# Calculated distance to the site's neighbours, change in volume per atom and maximum gap near the Fermi level of point defects in crystals that contain silicon

For 13 point defects in crystals that contain silicon, the distance to the site's neighbours, change in volume per atom and maximum gap near the Fermi level given here were obtained from PBEsol calculations carried out with the unnamed code.

| crystal | crystal structure | defect | mean distance to neighbours (Å) | change in volume (%) | max. gap near the Fermi level (eV) |
|---|---|---|---|---|---|
| GaCuSiSe4 | I-4 | Cd-doped, cell of 35 atoms | 2.606 | 1.25 | 1.39 |
| TiSi3O8 | P2/m | Er-doped, cell of 48 atoms | 2.091 | 2.24 | 1.25 |
| Al2SiGeO7 | Cm | 3.57% F | 1.689 | 2.01 | 2.24 |
| Y2Si2O7 | C2/m | 10% Sc | 2.131 | −1.34 | 4.81 |
| HfSiC2 | P6_3mc | 6.25% As, +0.8% biaxial strain in the (0001) plane | 2.444 | 2.56 | 0.81 |
| CdSiAs2 | I-42d | S-doped, cell of 32 atoms | 2.502 | −0.03 | 0.46 |
| Ag2HgSiSe2S2 | C2 | O-doped, cell of 32 atoms | 1.603 | −2.41 | 0.33 |
| BeAg2SiS4 | I-4 | Sb-doped, cell of 40 atoms | 2.509 | 2.61 | 1.14 |
| Ge2SiN4 | Pm | 6.25% O | 1.926 | 1.84 | 2.25 |
| SiO2 | rutile | 6.25% Se | 1.959 | 2.81 | 3.81 |
| MgZnSiO4 | Imma | B-doped, cell of 56 atoms | 1.855 | 0.03 | 2.86 |
| LuScSi2O7 | C2 | Ga-doped, cell of 44 atoms | 1.822 | 1.40 | 4.70 |
| Si3N4 | P6_3/m | Pd-doped, cell of 42 atoms | 1.985 | 1.43 | 2.50 |

Among the entries, Y2Si2O7 with 10% Sc has the largest maximum gap near the Fermi level at 4.81 eV, while O-doped Ag2HgSiSe2S2 has the smallest, at 0.33 eV. No evident connection between the maximum gap near the Fermi level and the distance to the site's neighbours emerges from these data. Averaged over the 6 entries that contain oxygen, the maximum gap near the Fermi level is 3.28 eV, compared with 1.27 eV for the rest.